### Computed lattice thermal conductivity at 300 K, transverse speed of sound, volume per atom and linear thermal expansion coefficient at 300 K across crystals of space group P-43m

For each of 10 crystals of space group P-43m, the table gives the lattice thermal conductivity at 300 K, transverse speed of sound, volume per atom and linear thermal expansion coefficient at 300 K as calculated with PET-OMAD-S in UPET.

```
crystal   lattice thermal conductivity at 300 K (W/(m K))  transverse speed of sound (km/s)  volume per atom (Å³)  linear thermal expansion at 300 K (×10⁻⁶/K)
Zn3HgTe4                                              2.7                              1.76                29.562                                         7.79
Zn4Se3S                                              15.6                              2.39                21.543                                         7.44
Zn3CdS4                                              15.9                              2.54                20.512                                         5.99
In4Sb3P                                               7.8                              1.89                32.059                                         5.82
Ga3InP4                                              48.4                              2.99                21.378                                         4.91
ZnCd3S4                                              11.7                              2.11                23.247                                         4.77
Cd4TeS3                                               5.8                              1.75                26.904                                         4.57
Cd4Se3S                                               7.5                              1.63                27.258                                         3.35
Al3InP4                                              26.1                              3.49                21.570                                         3.31
Si4GeC3                                              69.0                              5.38                12.647                                         1.95
```

- The transverse speed of sound of Si4GeC3 is the highest in the table, at 5.38 km/s, and that of Cd4Se3S the lowest, at 1.63 km/s.
- As a tendency, a higher transverse speed of sound goes with a higher lattice thermal conductivity at 300 K.
- Zn3HgTe4 and Cd4Se3S run against this: Zn3HgTe4 has the higher transverse speed of sound (1.76 km/s against 1.63 km/s), yet its lattice thermal conductivity at 300 K is lower, 2.7 W/(m K) against 7.5 W/(m K).
- The 5 crystals that contain sulfur have a mean transverse speed of sound of 2.08 km/s, against 3.10 km/s for the others.